# Calculated values of degree of spin polarisation near the Fermi level and maximum atomic spin moment for crystals that contain vanadium

Using VASP 6.6.1 with r2SCAN+rVV10, I obtained the degree of spin polarisation near the Fermi level and maximum atomic spin moment of 19 crystals that contain vanadium, listed in the table below. Before these calculations, I relaxed all structures with PBEsol. The column with the mean atomic mass is determined by the formula of each crystal rather than by the calculations.

\begin{tabular}{lrrrr}
\hline
crystal & structure & degree of spin polarisation (\%) & max. spin moment of an atom (μB) & mean atomic mass (u) \\
\hline
V2Te2S & P-6m2 & 63.5 & 1.986 & 77.8 \\
CaNdV2O5 & P4/mmm & 84.0 & 2.820 & 40.7 \\
VO2 & rutile & 100.0 & 1.114 & 27.6 \\
TaVO4 & I-4m2 & 91.0 & 1.861 & 49.3 \\
Sr2VSbO6 & P4/mmm & 81.7 & 1.579 & 44.4 \\
NdVO3 & cubic perovskite & 99.7 & 3.083 & 48.6 \\
VPtTe4 & P2/m & 24.7 & 1.845 & 126.1 \\
V2SnPbO6 & Fm-3m & 99.6 & 1.063 & 52.4 \\
VIn3O6 & R3 & 81.1 & 1.811 & 49.1 \\
Sr2VBiO6 & P4/mmm & 39.2 & 0.943 & 53.1 \\
Mg4VN4 & P-43m & 100.0 & 1.112 & 22.7 \\
VTeO & Pmn2\_1 & 52.5 & 1.959 & 64.8 \\
NbVSe4 & Cmmm & 55.5 & 1.530 & 76.6 \\
VSO & Pmn2\_1 & 86.4 & 1.212 & 33.0 \\
BaNdV2O5 & P4/mmm & 78.8 & 2.799 & 51.5 \\
Li2VSe2 & P-4m2 & 99.8 & 2.575 & 44.6 \\
VSeO & Pmn2\_1 & 63.4 & 1.555 & 48.6 \\
VSn2 & P6\_422 & 83.0 & 1.154 & 96.1 \\
NdV2PbO5 & P4/mmm & 81.4 & 2.795 & 59.3 \\
\hline
\end{tabular}

For these crystals, knowing the maximum atomic spin moment says little about the mean atomic mass.